For 15 crystals that contain selenium, the formation energy, volume per atom and density were calculated with MACE-MPA-0, using MACE, and are listed below.

```
crystal      structure  formation energy (eV/atom)  volume per atom (Å³)  density (g/cm³)
Mg8SeS7           P3m1                      -1.400                23.721              2.2
Mg3Cu5SeS7        P3m1                      -0.582                20.358              3.5
Cs2Se3          Cmc2_1                      -0.854                41.510              4.0
MgZnSe2         Pmc2_1                      -0.979                25.512              4.0
MgCdSe2          I-42d                      -0.944                28.578              4.3
Li2CeYSe4         C2/m                      -1.654                24.374              4.8
Zn4Se3S             Cm                      -0.738                22.900              4.8
CaFe2Se4        spinel                      -0.504                22.230              5.0
Sn5Se2S3          R-3m                      -0.414                26.130              5.4
Zn2PbTe2Se          Cm                      -0.424                32.045              5.8
CdGeTeSe           R3m                      -0.276                26.734              6.1
Zr2HfPb3Se9       P3m1                      -0.863                30.284              6.2
GaTlTeSe            C2                      -0.315                32.093              6.2
CdHgTeSe         I-4m2                      -0.367                33.776              6.4
Ir3RuSe8           R-3                      -0.363                18.457              9.8
```

CdGeTeSe shows the highest formation energy in the table, -0.276 eV/atom. The lowest formation energy, -1.654 eV/atom, belongs to Li2CeYSe4. In most cases, a higher formation energy goes with a higher density. Compared with Li2CeYSe4, Mg3Cu5SeS7 has a higher formation energy (-0.582 eV/atom against -1.654 eV/atom) but a density that is lower (3.5 g/cm³ against 4.8 g/cm³). This pair runs against the tendency. CaFe2Se4 and Zr2HfPb3Se9 form another exception. Of the two, CaFe2Se4 has the higher formation energy, -0.504 eV/atom against -0.863 eV/atom, but its density of 5.0 g/cm³ is lower than the 6.2 g/cm³ of Zr2HfPb3Se9. The 4 crystals that contain tellurium have a mean formation energy of -0.346 eV/atom, the others a mean of -0.845 eV/atom. CdHgTeSe and Ir3RuSe8 have nearly the same formation energy (-0.367 eV/atom and -0.363 eV/atom) but clearly different densities (6.4 g/cm³ and 9.8 g/cm³).